**Films with (11-20) faces and their calculated mean nearest-neighbour distance, surface energy and minimum direct gap**

For 15 films with (11-20) faces, the mean nearest-neighbour distance, surface energy and minimum direct gap were calculated with PBE, using VASP 6.6.1, and are collected in the table that follows.

```
crystal	crystal structure	film	mean nearest-neighbour distance (Å)	surface energy (J/m²)	minimum direct gap (eV)
Ga2AsN(11-20)	P3m1	7.3 Å	2.05	0.0	0.59
InAuTe2(11-20)	P3m1	4.6 Å	2.70	0.1	1.86
CdTe(11-20)	wurtzite	11.7 Å	2.82	0.2	1.41
ZnBeSe2(11-20)	P3m1	3.9 Å	2.22	0.2	3.37
Cd3TeSeS(11-20)	P3m1	8.8 Å	2.61	0.2	1.35
AlInBi2(11-20)	R-3m	4.3 Å	2.83	0.3	0.42
GaInBiAs(11-20)	R3m	6.7 Å	2.61	0.4	0.28
HfAl2CdO6(11-20)	P-3m1	3.4 Å	1.87	0.4	2.92
Al2GaSbAs2(11-20)	P3m1	8.4 Å	2.51	0.5	1.26
AlGaSbAs(11-20)	R3m	6.4 Å	2.53	0.5	0.38
ZnCdO2(11-20)	R3m	6.9 Å	1.99	0.6	0.91
AlInP2(11-20)	R3m	10.1 Å	2.41	0.7	1.45
Li2IrReO6(11-20)	R-3	5.1 Å	1.87	0.9	0.42
ScInO3(11-20)	R3c	10.9 Å	2.07	1.2	1.97
BP(11-20)	wurtzite	8.0 Å	1.91	1.6	1.65
```

Of the crystals in the table, ZnBeSe2(11-20) has the largest minimum direct gap, at 3.37 eV, and GaInBiAs(11-20) the smallest, at 0.28 eV. In this table, the mean nearest-neighbour distance and the minimum direct gap show no clear relation to each other. The mean nearest-neighbour distance hardly distinguishes Ga2AsN(11-20) (2.05 Å) from ScInO3(11-20) (2.07 Å). The minimum direct gap, however, does: 0.59 eV for Ga2AsN(11-20), 1.97 eV for ScInO3(11-20). For the 4 crystals that contain arsenic, the mean minimum direct gap amounts to 0.63 eV, compared with 1.61 eV for the remainder of the table.